Table of mean nearest-neighbour distance, formation energy and density of states near the Fermi level for crystals of space group R3m that contain tin

Using VASP with PBEsol, we calculated the mean nearest-neighbour distance, formation energy and density of states near the Fermi level of 11 crystals of space group R3m that contain tin. The table summarises these values. The mean atomic mass follows from the formula and does not depend on the calculations.

```
crystal      mean nearest-neighbour distance (Å)  formation energy (eV/atom)  DOS within 0.2 eV of the Fermi level (states/eV per atom)  mean atomic mass (u)
AgPd3Sn                                     2.73                      0.0203                                                      0.902                109.17
Cu2AgSn                                     2.61                      0.0647                                                      0.221                 88.42
Si3Sn5                                      2.60                      0.1349                                                      0.065                 84.73
Ni2Cu3AgSn2                                 2.57                      0.0155                                                      0.402                 81.66
SiGe6Sn3                                    2.51                      0.0631                                                      0.052                 82.00
V2GeSn                                      2.39                      0.4331                                                      0.891                 73.31
Si2Sn2C                                     2.28                      0.6389                                                      0.221                 61.12
SiSn2C                                      2.15                      0.5548                                                      0.206                 69.38
GeSn3C4                                     2.02                      0.9861                                                      0.172                 59.60
Si3SnC4                                     1.86                      0.8774                                                      0.184                 31.38
GeSnC2                                      1.83                      0.7137                                                      0.089                 53.84
```

- There is a general tendency for the mean atomic mass to be higher in crystals whose mean nearest-neighbour distance is larger.
- Compare Ni2Cu3AgSn2 with SiGe6Sn3. Although the mean nearest-neighbour distance of Ni2Cu3AgSn2 (2.57 Å) is larger than that of SiGe6Sn3 (2.51 Å), the mean atomic mass of Ni2Cu3AgSn2 (81.66 u) is lower than that of SiGe6Sn3 (82.00 u).
- For the mean nearest-neighbour distance, the two extremes are AgPd3Sn, at 2.73 Å, and GeSnC2, at 1.83 Å.